These 8 crystals that contain niobium are listed with their electronic permittivity, mean nearest-neighbour distance and formation energy, which we calculated with r2SCAN in the unnamed plane-wave code.

```json
[
  {"crystal": "Y3NbO7 (Pnma)", "electronic relative permittivity": 4.4, "mean nearest-neighbour distance (Å)": 2.09, "formation energy (eV/atom)": -3.643},
  {"crystal": "LaNbO4 (C2/m)", "electronic relative permittivity": 4.1, "mean nearest-neighbour distance (Å)": 1.99, "formation energy (eV/atom)": -3.275},
  {"crystal": "Ba3MgNb2O9 (P-3m1)", "electronic relative permittivity": 4.5, "mean nearest-neighbour distance (Å)": 2.17, "formation energy (eV/atom)": -3.216},
  {"crystal": "Sr2LaNbO6 (Fm-3m)", "electronic relative permittivity": 4.2, "mean nearest-neighbour distance (Å)": 2.23, "formation energy (eV/atom)": -3.151},
  {"crystal": "SrCa3Nb2O9 (P-3m1)", "electronic relative permittivity": 3.7, "mean nearest-neighbour distance (Å)": 2.08, "formation energy (eV/atom)": -3.038},
  {"crystal": "TaNbGa2O8 (P2)", "electronic relative permittivity": 4.8, "mean nearest-neighbour distance (Å)": 1.92, "formation energy (eV/atom)": -2.627},
  {"crystal": "Nb2MoO8 (Cmm2)", "electronic relative permittivity": 5.4, "mean nearest-neighbour distance (Å)": 1.84, "formation energy (eV/atom)": -2.566},
  {"crystal": "NbSbO4 (P2_1/c)", "electronic relative permittivity": 5.2, "mean nearest-neighbour distance (Å)": 1.92, "formation energy (eV/atom)": -2.260}
]
```

Sr2LaNbO6 has the largest mean nearest-neighbour distance in the table, 2.23 Å, while Nb2MoO8 has the smallest, 1.84 Å. As the mean nearest-neighbour distance goes up, the formation energy mostly goes down. Compare Sr2LaNbO6 and Y3NbO7. The mean nearest-neighbour distance of Sr2LaNbO6 is larger (2.23 Å against 2.09 Å), but its formation energy is higher (−3.151 eV/atom against −3.643 eV/atom).

Calculations like these do not tell us whether all of these crystals can actually be made. Some of them exist only on paper.